### Calculated change in volume per atom and density of states near the Fermi level of point defects in crystals that contain gallium

We calculated the change in volume per atom and density of states near the Fermi level of 8 point defects in crystals that contain gallium with PBE, using VASP 6.6.1, and the results are listed below.

| crystal | crystal structure | defect | change in volume (%) | DOS within 0.4 eV of the Fermi level (states/eV per atom) |
|---|---|---|---|---|
| AlGaAsN | Pmm2 | 25% C | 0.776 | 0.179 |
| ZrGa3 | I4/mmm | 16.7% Al | -0.355 | 0.320 |
| Li4Ga2PdPt | R3m | Ge-doped, cell of 32 atoms | -0.169 | 0.327 |
| Ga3CoCu | P3m1 | Ir-doped, cell of 30 atoms | 1.827 | 0.331 |
| YGa5Co | P4/mmm | Zr-doped, cell of 28 atoms | -1.765 | 0.350 |
| Ga3Te4 | Fd-3m | Sn-doped, cell of 28 atoms | 2.020 | 0.361 |
| Ta3Nb3Ga4 | Amm2 | 12.5% Sn | 2.339 | 0.402 |
| ZrGa2 | Cmmm | 12.5% Zn | -0.424 | 0.413 |

Ta3Nb3Ga4 with 12.5% Sn comes out on top in change in volume per atom, at 2.339 %, while Zr-doped YGa5Co sits at the bottom with -1.765 %. We do not see any clear link between density of states near the Fermi level and change in volume per atom for these crystals. The density of states near the Fermi level of Ge-doped Li4Ga2PdPt (0.327 states/eV per atom) is very close to that of Ir-doped Ga3CoCu (0.331 states/eV per atom). Their change in volume per atom, -0.169 % and 1.827 %, is clearly different.